Calculations with r2SCAN+D3(BJ)-ATM in the unnamed code gave the volume per atom, minimum direct gap and density of 6 crystals of space group P4/mmm, which are collected in the table below. The mean atomic mass did not come from the calculations. It was obtained directly from the formula of each crystal.

```
crystal     volume per atom (Å³)  minimum direct gap (eV)  density (g/cm³)  mean atomic mass (u)
ScAlN2                     9.937                     1.12              4.2                  25.0
Sr2CaTi3O9                11.685                     2.69              4.8                  33.5
Sc3InN4                   11.628                     0.71              5.5                  38.2
K2TaNbO6                  12.669                     2.42              5.9                  44.8
HfTiO4                     9.970                     1.77              8.1                  48.4
BaSrO2                    19.204                     2.61              5.6                  64.2
```

The minimum direct gap and the volume per atom generally rose together: a larger minimum direct gap mostly went with a larger volume per atom. One exception was ScAlN2, whose minimum direct gap of 1.12 eV was larger than the 0.71 eV of Sc3InN4, while its volume per atom, 9.937 Å³, was smaller than that of Sc3InN4, 11.628 Å³. The largest minimum direct gap in the table was that of Sr2CaTi3O9 (2.69 eV), and the smallest was that of Sc3InN4 (0.71 eV).